## Band gaps of crystals that contain platinum: calculated values

The table below lists the band gaps of 11 crystals that contain platinum, as they were calculated with PBE in PySCF. The atomic positions and cells had been relaxed with PBEsol before the present calculations were made. The mean atomic mass listed in the table followed from the formula alone, not from the calculations.

```
crystal	structure	mean atomic mass (u)	band gap (eV)
GdPtBi	half-Heusler	187	0.00
LaGdPt4	F-43m	179	0.00
Ta6AlPt	Pm-3	163	0.00
Cs2PtI6	Fm-3m	136	0.35
Fe2Pd3Pt3	P4mm	127	0.00
Cs2PtGe2	P-3m1	121	0.27
FePd2Pt	Heusler	116	0.00
Cs2PtSi2	P-3m1	103	0.40
Cs2PtC2	P-3m1	97	1.28
TiPtSi	half-Heusler	90	0.94
K2PtC2	P-3m1	59	0.88
```

The series Cs2PtC2 1.28 eV, Cs2PtSi2 0.40 eV, Cs2PtGe2 0.27 eV showed a steady fall of the band gap as one element was replaced by the next one down its group. In most cases, a crystal with a higher mean atomic mass than another had a smaller band gap. One exception was Cs2PtI6: its mean atomic mass was higher than that of FePd2Pt (136 u against 116 u), yet its band gap, 0.35 eV, was larger than the 0.00 eV of FePd2Pt.